Band gaps for a set of crystals of space group P-42_1m

The table below lists the band gaps of 10 crystals of space group P-42_1m, calculated with LAK in VASP. The crystal structures were relaxed beforehand with r2SCAN, a different method from the one used for these calculations. The mean atomic mass follows from the formula of each crystal, so it is not a calculated result.

```
crystal     mean atomic mass (u)  band gap (eV)
GaAgTe2                      108          0.000
Cu3Se2                        70          0.000
Ag3Se2                        96          0.000
TaWO4                         71          0.000
NbWO4                         57          0.000
Sr2MgPb2O7                    60          1.861
Sr2MgSn2O7                    46          2.992
Ba2MgGe2O7                    46          4.366
Sr2MgGe2O7                    38          4.386
Sr2MgSi2O7                    31          5.266
```

Crystals with a larger band gap tend to have a lower mean atomic mass. One exception is Sr2MgPb2O7, whose band gap of 1.861 eV is larger than the 0.000 eV of NbWO4, whilst its mean atomic mass, 60 u, is higher than 57 u. Look at the series Sr2MgSi2O7 5.266 eV, Sr2MgGe2O7 4.386 eV, Sr2MgSn2O7 2.992 eV, Sr2MgPb2O7 1.861 eV. One element goes down its group from left to right, and the band gap decreases every time. Averaged over the 5 crystals that contain magnesium, the band gap comes to 3.774 eV. The other crystals average 0.000 eV.